Crystals of space group P4/mmm and their minimum optical phonon frequency, elastic constant C11, elastic constant C12 and Young's modulus

The table contains 13 crystals of space group P4/mmm. For each crystal it shows the minimum optical phonon frequency, elastic constant C11, elastic constant C12 and Young's modulus, calculated with MACE-MPA-0 in MACE 0.3.16.

| crystal | min. optical phonon at Γ (cm⁻¹) | C11 (GPa) | C12 (GPa) | Young's modulus (GPa) |
|---|---|---|---|---|
| Cs2AuSbI6 | 15.74 | 44.60 | 11.68 | 19 |
| Ba3ZnP2Te | 38.29 | 62.30 | 33.46 | 45 |
| Li5MoAs2N | -162.31 | 85.70 | 34.79 | 91 |
| GaCuTeSe | -89.29 | 97.85 | 57.26 | 69 |
| Sc2PCl3 | -60.17 | 124.50 | 29.08 | 82 |
| Sc2PtIr | 80.78 | 192.36 | 129.16 | 130 |
| RbLaPb2O6 | -71.54 | 197.82 | 59.08 | 141 |
| KLaRu2O6 | 40.86 | 227.69 | 131.43 | 154 |
| Fe3Co2Pt | 85.47 | 274.84 | 102.89 | 166 |
| Ba4Hf5PbO15 | -73.22 | 304.73 | 93.72 | 236 |
| Fe2Mo2N | 73.20 | 308.57 | 188.15 | 233 |
| RbHf2AlO6 | 71.75 | 313.86 | 71.05 | 209 |
| TiTa3O8 | -200.25 | 359.24 | 296.61 | 161 |

- In general, the elastic constant C11 is higher where the Young's modulus is higher, although there are exceptions.
- The tendency does not hold for Ba4Hf5PbO15 and TiTa3O8. For Ba4Hf5PbO15, the Young's modulus is 236 GPa and the elastic constant C11 is 304.73 GPa. For TiTa3O8, they are 161 GPa and 359.24 GPa. So Ba4Hf5PbO15 has the higher Young's modulus but the lower elastic constant C11.
- Among these crystals, the elastic constant C11 ranges from 44.60 GPa for Cs2AuSbI6 to 359.24 GPa for TiTa3O8.
- Split the table in two groups. The 5 crystals that contain oxygen have a mean elastic constant C11 of 280.67 GPa, and all others have a mean of 148.84 GPa.

When a phonon frequency in the table is negative, read it as imaginary. A structure with imaginary frequencies is not stable in the form in which it was computed.